Electron affinity, minimum direct gap and ionisation energy of sheets that contain oxygen

Listed below are the electron affinity, minimum direct gap and ionisation energy of 6 sheets that contain oxygen, as calculated using vdW-DF-cx and the SIESTA code.

```
crystal          form  electron affinity (eV)  minimum direct gap (eV)  ionisation energy (eV)
SnO          4 layers                    3.79                    1.720                    4.09
MoO3     single layer                    6.90                    2.363                    8.36
ZrMo2O8      3 layers                    5.70                    3.049                    8.68
LaIO         2 layers                    3.23                    3.305                    6.54
CaH2O2   single layer                    0.89                    4.062                    4.96
ScHO2    single layer                    1.00                    4.572                    5.57
```

Of all entries, MoO3 shows the largest electron affinity, 6.90 eV, and CaH2O2 the smallest, 0.89 eV. For most of the crystals, a larger minimum direct gap goes together with a smaller electron affinity. An exception is MoO3: its minimum direct gap (2.363 eV) is larger than that of SnO (1.720 eV), yet its electron affinity (6.90 eV) is larger than that of SnO (3.79 eV).